This section collects effective hole mass, band gap and effective electron mass for 11 crystals of three elements. All values are my own PBEsol+D3(BJ) results from SIESTA 5.4.2. The crystal structures were relaxed beforehand with r2SCAN.

```
crystal,hole mass (mₑ),band gap (eV),electron mass (mₑ)
Cd4HgS5 (R3m),0.240,0.6,0.082
Si2SnN4 (P2_1/m),1.175,2.3,0.435
Si7SnC8 (P3m1),0.595,0.7,0.380
Zn2TeSe (I-42d),0.236,1.3,0.093
Al3Ga5C6 (Pm),0.468,0.6,0.238
AlIn3N4 (Pm),0.198,0.5,0.080
KInTe2 (I4/mcm),0.592,1.0,0.281
NaInTe2 (I4/mcm),0.485,0.6,0.237
MgSiO3 (R3c),1.775,5.4,0.432
Ga5As4P (Cm),0.110,0.8,0.046
Na3SbS4 (I-43m),0.951,1.9,0.722
```

Crystals with a larger effective electron mass mostly have a larger band gap as well. Si7SnC8 and Zn2TeSe go against this: Si7SnC8 has the larger effective electron mass of the two (0.380 mₑ against 0.093 mₑ), yet its band gap is smaller (0.7 eV against 1.3 eV). Al3Ga5C6 and Ga5As4P likewise go against the tendency. Although Al3Ga5C6 has the larger effective electron mass of the two, at 0.238 mₑ versus 0.046 mₑ for Ga5As4P, its band gap of 0.6 eV is smaller than that of Ga5As4P, which is 0.8 eV. Averaged over the 3 crystals that contain silicon, the band gap is 2.8 eV. For the rest it is 0.9 eV. The band gap ranges from 0.5 eV for AlIn3N4 to 5.4 eV for MgSiO3. Si2SnN4 and MgSiO3 have nearly the same effective electron mass (0.435 mₑ and 0.432 mₑ) but clearly different band gap (2.3 eV and 5.4 eV).